Data for crystals that contain aluminium: calculated density, mean nearest-neighbour distance and formation energy

This table collects calculated density, mean nearest-neighbour distance and formation energy for 12 crystals that contain aluminium. The method throughout is PBEsol, and the program is GPAW 26.7.0. The mean atomic mass listed here follows from the formula alone and is not an output of the calculations.

| crystal | structure | density (g/cm³) | mean atomic mass (u) | mean nearest-neighbour distance (Å) | formation energy (eV/atom) |
|---|---|---|---|---|---|
| Zr10AlIn6Sn | P-31m | 7.55 | 97 | 2.880 | -0.4029 |
| TiAl2 | Pmmn | 3.46 | 34 | 2.792 | -0.1953 |
| AlGaInSb3 | Pmm2 | 5.23 | 96 | 2.687 | -0.1018 |
| Al3Pt | C2/m | 7.50 | 69 | 2.581 | -0.4787 |
| Al4CuAg | Cmme | 4.84 | 47 | 2.576 | -0.0738 |
| TiNbAl3PtRu4 | Amm2 | 9.64 | 82 | 2.556 | -0.6765 |
| Al4Mo | Immm | 3.85 | 41 | 2.528 | 0.1536 |
| Al4Co2NiPt | P4/mmm | 8.15 | 60 | 2.490 | -0.6927 |
| Al3AsP2 | C222_1 | 2.83 | 36 | 2.387 | -0.5261 |
| AlCd2AgS4 | I-42m | 4.48 | 61 | 2.361 | -0.7007 |
| Al2TeS2 | I4_1md | 3.28 | 49 | 2.339 | -0.8561 |
| AlN | rock salt | 4.08 | 20 | 2.027 | -1.3475 |

Broadly, the mean nearest-neighbour distance follows the formation energy: a higher formation energy mostly goes with a larger mean nearest-neighbour distance. Compare Al4Mo with Zr10AlIn6Sn: the formation energy of Al4Mo is higher (0.1536 eV/atom against -0.4029 eV/atom), while its mean nearest-neighbour distance is smaller (2.528 Å against 2.880 Å). This runs against the tendency.

Another case that does not follow the tendency involves Al4CuAg and TiAl2. With -0.0738 eV/atom, the formation energy of Al4CuAg is higher than the -0.1953 eV/atom of TiAl2, while the mean nearest-neighbour distance of Al4CuAg is smaller, 2.576 Å against 2.792 Å. Of the crystals listed, Al4Mo has the highest formation energy, at 0.1536 eV/atom, and AlN has the lowest formation energy, at -1.3475 eV/atom.